## Density, effective hole mass and volume per atom in crystals that contain copper from calculations

This table lists the density, effective hole mass and volume per atom of 8 crystals that contain copper. The values were calculated with BEEF-vdW in VASP. The mean atomic mass depends only on the chemical formula. It is therefore not a calculated property.

| crystal | structure | mean atomic mass (u) | density (g/cm³) | hole mass (mₑ) | volume per atom (Å³) |
|---|---|---|---|---|---|
| MgCuAgSiSe4 | I-4 | 67.5 | 4.542 | 0.3 | 24.7 |
| MgCu2SiSe4 | I-42m | 61.9 | 4.460 | 0.4 | 23.1 |
| Al2CuAsSe2 | I-4m2 | 58.4 | 4.208 | 0.4 | 23.0 |
| Al4Cu2AsPSe4 | C222 | 54.7 | 4.034 | 0.4 | 22.5 |
| Al2CuPSe2 | I-4m2 | 51.1 | 3.849 | 0.5 | 22.0 |
| TiZnCu2Se2S2 | Fmm2 | 57.8 | 4.496 | 1.0 | 21.3 |
| BaSrCu2S2F2 | P4mm | 56.8 | 5.032 | 1.1 | 18.7 |
| Cu2O | Pn-3m | 47.7 | 5.755 | 0.6 | 13.8 |

The columns for effective hole mass and volume per atom show a trend. The volume per atom mostly decreases as the effective hole mass increases. The trend does not hold for TiZnCu2Se2S2 and Cu2O. TiZnCu2Se2S2 has an effective hole mass of 1.0 mₑ, while Cu2O has 0.6 mₑ. However, TiZnCu2Se2S2 has a volume per atom of 21.3 Å³, which is larger than the 13.8 Å³ of Cu2O. The table spans values of the effective hole mass from 0.3 mₑ to 1.1 mₑ. The top value is found for BaSrCu2S2F2. The bottom value is found for MgCuAgSiSe4.